Calculations with SevenNet-l3i5 in SevenNet 0.13.0 were carried out for 6 point defects in crystals that contain aluminium. The table gives the resulting maximum shift of a host atom and defect formation energy.

| crystal | crystal structure | defect | max. shift of a host atom (Å) | defect formation energy (eV) |
|---|---|---|---|---|
| Al2CoAg | P4/mmm | Co-on-Ag antisite, cell of 32 atoms | 0.06 | 0.10 |
| ScAl2GaO6 | R3 | Ga-on-Al antisite (site 1 of 2), cell of 40 atoms | 0.08 | 3.04 |
| Al2AsP | R3m | As-on-P antisite, cell of 28 atoms | 0.08 | 0.26 |
| AlGa4InSb6 | P3m1 | Ga vacancy (site 1 of 4), cell of 35 atoms | 0.34 | 1.32 |
| InAlSb2 | R3m | Al vacancy, cell of 27 atoms | 0.39 | 1.09 |
| Al2SbP | P-4m2 | P vacancy, cell of 31 atoms | 0.45 | 3.41 |

The defect formation energy ranges from 0.10 eV for the Co-on-Ag antisite in Al2CoAg to 3.41 eV for the P vacancy in Al2SbP. In general, the defect formation energy is higher where the maximum shift of a host atom is larger, with some exceptions. One departure from the trend concerns the Al vacancy in InAlSb2 and the Ga-on-Al antisite in ScAl2GaO6. With a maximum shift of a host atom of 0.39 Å, the Al vacancy in InAlSb2 lies above the Ga-on-Al antisite in ScAl2GaO6 at 0.08 Å, but its defect formation energy, 1.09 eV, is lower than that of the Ga-on-Al antisite in ScAl2GaO6, 3.04 eV. All defects are treated as neutral, and their energies refer to atoms exchanged with the pure elements.